## Crystals of two elements and their elastic constant C33, bulk modulus and elastic constant C13

The table below lists 14 crystals of two elements with their elastic constant C33, bulk modulus and elastic constant C13. All values were calculated with Tersoff in LAMMPS.

<table>
<tr><th>crystal</th><th>structure</th><th>C33 (GPa)</th><th>bulk modulus (GPa)</th><th>C13 (GPa)</th></tr>
<tr><td>GaAs</td><td>wurtzite</td><td>125.80</td><td>73.55</td><td>47</td></tr>
<tr><td>Si9Ge</td><td>I-4</td><td>142.30</td><td>95.39</td><td>72</td></tr>
<tr><td>SiGe9</td><td>R3m</td><td>167.30</td><td>77.80</td><td>33</td></tr>
<tr><td>SiGe</td><td>P-6m2</td><td>175.91</td><td>86.16</td><td>40</td></tr>
<tr><td>SiGe</td><td>P6_3mc</td><td>176.17</td><td>86.27</td><td>40</td></tr>
<tr><td>SiGe</td><td>R3</td><td>178.36</td><td>86.37</td><td>40</td></tr>
<tr><td>Si7Ge5</td><td>P3m1</td><td>178.74</td><td>88.00</td><td>42</td></tr>
<tr><td>SiGe</td><td>P3m1</td><td>178.84</td><td>86.23</td><td>40</td></tr>
<tr><td>SiGe</td><td>wurtzite</td><td>179.24</td><td>86.32</td><td>40</td></tr>
<tr><td>Si7Ge3</td><td>R3m</td><td>180.67</td><td>90.65</td><td>45</td></tr>
<tr><td>ZnO</td><td>wurtzite</td><td>219.72</td><td>145.79</td><td>109</td></tr>
<tr><td>Si9C</td><td>R3m</td><td>225.98</td><td>141.33</td><td>91</td></tr>
<tr><td>SiC</td><td>I-4m2</td><td>377.74</td><td>201.00</td><td>155</td></tr>
<tr><td>SiC</td><td>P6_3mc</td><td>544.07</td><td>224.32</td><td>64</td></tr>
</table>

Crystals with a higher elastic constant C33 tend to have a higher bulk modulus as well, though not in every case. The tendency does not hold for SiGe (P3m1) and Si9Ge. The elastic constant C33 of SiGe (P3m1) is 178.84 GPa and that of Si9Ge is 142.30 GPa, but the bulk modulus of SiGe (P3m1) (86.23 GPa) is lower than that of Si9Ge (95.39 GPa). SiC (P6_3mc) comes out on top in bulk modulus, at 224.32 GPa, while GaAs sits at the bottom with 73.55 GPa. Crystals that contain carbon (3 of them) have a mean bulk modulus of 188.88 GPa, whereas the other crystals average 91.14 GPa.